# Crystals of space group I-42d and their calculated lattice parameter a and band gap

The following data cover 10 crystals of space group I-42d. For each crystal they give the lattice parameter a and band gap, calculated with rMS-RPBEl in VASP.

```
crystal   a (Å)  band gap (eV)
GeSn3    8.0487          0.000
AlAgSe2  6.0166          1.518
Sn3Sb    8.3655          0.000
AgBS2    5.4915          2.254
LiBS2    5.4089          2.967
CdSiAs2  5.9428          0.863
InSn3    8.3102          0.000
SiSnAs2  6.8593          0.000
AgInTe2  6.5245          0.202
SiSn3    7.9620          0.000
```

Where the band gap is larger, the lattice parameter a is usually smaller. A counterexample is found in AlAgSe2 and CdSiAs2. With 1.518 eV against 0.863 eV, AlAgSe2 has the larger band gap. With 6.0166 Å against 5.9428 Å, its lattice parameter a is still larger than that of CdSiAs2. The 5 crystals that contain tin have a mean band gap of 0.000 eV. The remaining crystals average 1.561 eV.